## Results for crystals that contain arsenic: densities of states near the Fermi level

This section turns to 6 crystals that contain arsenic, whose densities of states near the Fermi level were computed with r2SCAN+D4 as implemented in VASP and are listed in the table that follows. The geometries were not relaxed anew here, but taken from an earlier relaxation with PBEsol. Unlike the other columns, the mean atomic mass is not calculated but simply follows from the formula of each crystal.

```
crystal     structure  DOS within 0.2 eV of the Fermi level (states/eV per atom)  mean atomic mass (u)
In2AsN           P3m1                                                      0.159                 79.64
GaIn2SbAs2       P3m1                                                      0.054                 95.16
Ga2AsN            R3m                                                      0.144                 57.09
AlGaAsN          P3m1                                                      0.093                 46.41
Ga3As2N          Imm2                                                      0.017                 62.17
AlInSbAs          R3m                                                      0.413                 84.62
```

In this table, the density of states near the Fermi level and the mean atomic mass do not appear to be related in any clear way. The mean density of states near the Fermi level is 0.209 states/eV per atom among the 3 crystals that contain indium and 0.085 states/eV per atom among those that do not. Of all the crystals listed, AlInSbAs shows the highest density of states near the Fermi level (0.413 states/eV per atom), while the lowest density of states near the Fermi level belongs to Ga3As2N (0.017 states/eV per atom).